# Computed Debye temperature, lattice parameter c and elastic constant C11 of selected crystals of space group P4/m

This table collects calculated Debye temperature, lattice parameter c and elastic constant C11 for 7 crystals of space group P4/m, obtained with SevenNet-l3i5 in SevenNet. The mean atomic mass was not calculated with the method above. It follows from the chemical formula.

| crystal | elastic Debye temperature (K) | c (Å) | mean atomic mass (u) | C11 (GPa) |
|---|---|---|---|---|
| Cr4FeCoB4 | 705.15 | 3.0161 | 36.6 | 429 |
| Li2NbVO6 | 702.43 | 3.8892 | 25.4 | 217 |
| Li2NbSbO6 | 641.07 | 3.9645 | 32.5 | 221 |
| Li2TaNbO6 | 598.40 | 3.9580 | 38.4 | 223 |
| Na2TaNbO6 | 593.65 | 4.0023 | 41.6 | 203 |
| Sr2HfSnO6 | 499.54 | 4.1756 | 56.8 | 245 |
| Li2NbBiO6 | 485.00 | 4.0789 | 41.2 | 175 |

- The highest Debye temperature belongs to Cr4FeCoB4, at 705.15 K, while Li2NbBiO6 has the lowest, at 485.00 K.
- The lattice parameter c and the Debye temperature tend to move in opposite directions: a larger lattice parameter c usually goes with a lower Debye temperature.
- An exception is Li2NbSbO6, whose lattice parameter c of 3.9645 Å is larger than that of Li2TaNbO6 (3.9580 Å), while its Debye temperature, 641.07 K, is higher than that of Li2TaNbO6, 598.40 K.